### Minimum direct gaps for a set of crystals that contain selenium

Using GPAW with PBE+SOC, we calculated the minimum direct gaps of 10 crystals that contain selenium. The results are tabulated here. Crystal structures were relaxed beforehand with PBE+D3(BJ). Unlike the other columns, the mean atomic mass comes from the formula alone.

```
crystal,minimum direct gap (eV),mean atomic mass (u)
Sn3Se2S4 (P-3m1),1.02,71.4
Zr2SeS3 (P3m1),0.88,59.6
SnSeS (P3m1),1.16,76.6
ZrSeS (P3m1),1.08,67.4
MoTeSe (P6_3mc),1.21,100.8
HfSeS (P3m1),1.33,96.5
WMoSe4 (P-6m2),1.10,99.3
Hf2SeS3 (P3m1),1.14,88.7
WTeSe (P6_3mc),1.10,130.1
MoSeS (P-6m2),0.75,69.0
```

With 1.33 eV, the minimum direct gap of HfSeS is the largest in the set. At the other end, MoSeS has 0.75 eV. Crystals with a higher mean atomic mass tend to have a larger minimum direct gap as well. For WTeSe and HfSeS, the trend is reversed: 130.1 u against 96.5 u in mean atomic mass, but 1.10 eV against 1.33 eV in minimum direct gap, so the minimum direct gap of WTeSe is smaller.